Computed band gaps of crystals that contain barium

Calculations with Hartree-Fock in VASP gave band gaps for 6 crystals that contain barium. The table collects the results. The crystal structures had been relaxed beforehand with HSE06. The column of mean atomic mass needs no calculation. The formula fixes it.

```json
[
  {"crystal": "BaLi2O2", "structure": "I4_1/amd", "band gap (eV)": 11.678, "mean atomic mass (u)": 36.64},
  {"crystal": "BaLiCuO2", "structure": "Imma", "band gap (eV)": 10.987, "mean atomic mass (u)": 47.96},
  {"crystal": "BaCu2O2", "structure": "I4_1/amd", "band gap (eV)": 10.284, "mean atomic mass (u)": 59.28},
  {"crystal": "Ba3CdO4", "structure": "Amm2", "band gap (eV)": 9.045, "mean atomic mass (u)": 73.55},
  {"crystal": "Ba3PbO4", "structure": "Amm2", "band gap (eV)": 8.990, "mean atomic mass (u)": 85.40},
  {"crystal": "Ba3SnO4", "structure": "Amm2", "band gap (eV)": 8.736, "mean atomic mass (u)": 74.34}
]
```

- The table shows a tendency. As the band gap grows, the mean atomic mass mostly falls.
- The tendency fails for Ba3PbO4 and Ba3SnO4. The band gap is 8.990 eV for Ba3PbO4 and 8.736 eV for Ba3SnO4. The mean atomic mass is 85.40 u for Ba3PbO4 and 74.34 u for Ba3SnO4, so that of Ba3PbO4 is higher.
- The band gap ranges from 8.736 eV for Ba3SnO4 to 11.678 eV for BaLi2O2.